## Crystals of space group Pmn2_1 that contain sulfur and their volume per atom and band gap

We used VASP with PBE to calculate the volume per atom and band gap of 10 crystals of space group Pmn2_1 that contain sulfur. The table shows the values.

```
crystal    volume per atom (Å³)  band gap (eV)
Cu3AsS4                   18.71           0.00
MgAu2SiS4                 23.26           1.80
Ni2W2CS                   12.14           0.00
MnCu2SiS4                 18.69           0.68
RuCS                      11.89           0.00
Mg3AlBS6                  19.81           2.51
TaNbS5                    32.25           0.95
TaVS5                     30.52           0.73
Co2W2CS                   11.57           0.00
Co2CS                     11.08           0.00
```

Averaged over the 4 crystals that contain carbon, the band gap is 0.00 eV. The other crystals average 1.11 eV. The volume per atom and the band gap tend to rise together. For TaNbS5 and Mg3AlBS6 the order is not as expected. TaNbS5 has a larger volume per atom (32.25 Å³ against 19.81 Å³) and a smaller band gap (0.95 eV against 2.51 eV). The band gaps here come from PBE, which usually gives values smaller than measured ones. Volumes from PBE are usually slightly larger than measured ones. The densities are therefore slightly too low.